Crystals of four elements, calculated density, mean nearest-neighbour distance and formation energy

Calculations with SevenNet-l3i5 in SevenNet gave the density, mean nearest-neighbour distance and formation energy of 17 crystals of four elements, which are listed here. The mean atomic mass is not a calculated result but follows from the formula.

```
crystal      structure  density (g/cm³)  mean nearest-neighbour distance (Å)  mean atomic mass (u)  formation energy (eV/atom)
NiCuAgPt          Pmmm            12.51                                2.642                106.30                      0.0391
TaMoSiC            R3m             9.74                                2.287                 79.25                     -0.3608
HfTiCO             R3m             9.16                                2.210                 63.59                     -1.7618
LuYTa2O8            P2             8.25                                1.988                 62.81                     -3.2688
MnFeCo6Si8          R3             6.52                                2.303                 43.07                     -0.5907
PbSbAsO6         P-31c             6.47                                1.978                 55.54                     -1.3426
TiAl2Mo3C2        P3m1             6.30                                2.279                 51.71                     -0.3676
Y2ZrHfO7          Imma             6.30                                2.138                 50.87                     -3.4840
ZrHf2TiO8         C222             6.29                                2.020                 52.01                     -3.3590
LuMgAlO4          I4mm             6.17                                1.869                 41.46                     -2.4373
Ge2Bi2Te4S          Cm             6.08                                2.742                122.85                     -0.1299
Sr2NbSbO6       P4/mmm             5.56                                2.228                 48.59                     -2.3245
Zn6Al3GaO12         Cm             5.01                                1.952                 33.41                     -1.9479
AlGa3As3P           Pm             4.46                                2.433                 61.49                     -0.4092
MgZnSiO4          Imma             4.36                                1.802                 25.97                     -2.3264
Sr2ZrVS6         P-3m1             3.60                                2.560                 50.98                     -1.4593
Sr3CaAl6O13        R3m             2.98                                1.900                 29.25                     -3.0302
```

At 0.0391 eV/atom, the formation energy of NiCuAgPt is the highest in the set. That of Y2ZrHfO7, -3.4840 eV/atom, is the lowest. The formation energy is mostly higher where the mean nearest-neighbour distance is larger, though not in every case. The tendency does not hold for Y2ZrHfO7 and MgZnSiO4. Although Y2ZrHfO7 has the larger mean nearest-neighbour distance, 2.138 Å compared with 1.802 Å, its formation energy of -3.4840 eV/atom is lower than the -2.3264 eV/atom of MgZnSiO4. The tendency also fails for Sr2NbSbO6 relative to PbSbAsO6. With a larger mean nearest-neighbour distance of 2.228 Å compared with 1.978 Å, Sr2NbSbO6 nevertheless shows a lower formation energy, -2.3245 eV/atom against -1.3426 eV/atom.